Mean nearest-neighbour distance and surface energy in a set of films with (001) faces that contain oxygen

Listed here are 10 films with (001) faces that contain oxygen with their mean nearest-neighbour distance and surface energy, calculated at the rigid-ion Morse level using LAMMPS.

| crystal | crystal structure | film | mean nearest-neighbour distance (Å) | surface energy (J/m²) |
|---|---|---|---|---|
| Mg3Zn2O5(001) | Immm | 15.1 Å | 2.065 | 2.0 |
| SrZnO2(001) | Pnma | 5.6 Å | 2.029 | 1.1 |
| MgSiO3(001) | C2/m | 5.5 Å | 1.660 | 1.4 |
| SiO2(001) | rutile | 6.7 Å | 1.630 | 2.6 |
| MgZn2O3(001) | Immm | 18.0 Å | 2.059 | 2.0 |
| SrZrO3(001) | Pnma | 11.7 Å | 2.162 | 1.9 |
| ScAlO3(001) | C2/m | 19.2 Å | 1.885 | 1.3 |
| Mg2ZnO3(001) | I4/mmm | 19.0 Å | 2.099 | 1.1 |
| ZrO2(001) | P2_1/c | 5.2 Å | 2.032 | 2.2 |
| SrCoGe2O6(001) | C2/c | 10.5 Å | 1.823 | 1.2 |

- In this table, the mean nearest-neighbour distance and the surface energy show no clear relation to each other.
- SrZnO2(001) and ZrO2(001) have nearly the same mean nearest-neighbour distance (2.029 Å and 2.032 Å), yet their surface energies differ clearly: 1.1 J/m² against 2.2 J/m².
- The mean nearest-neighbour distance ranges from 1.630 Å for SiO2(001) to 2.162 Å for SrZrO3(001).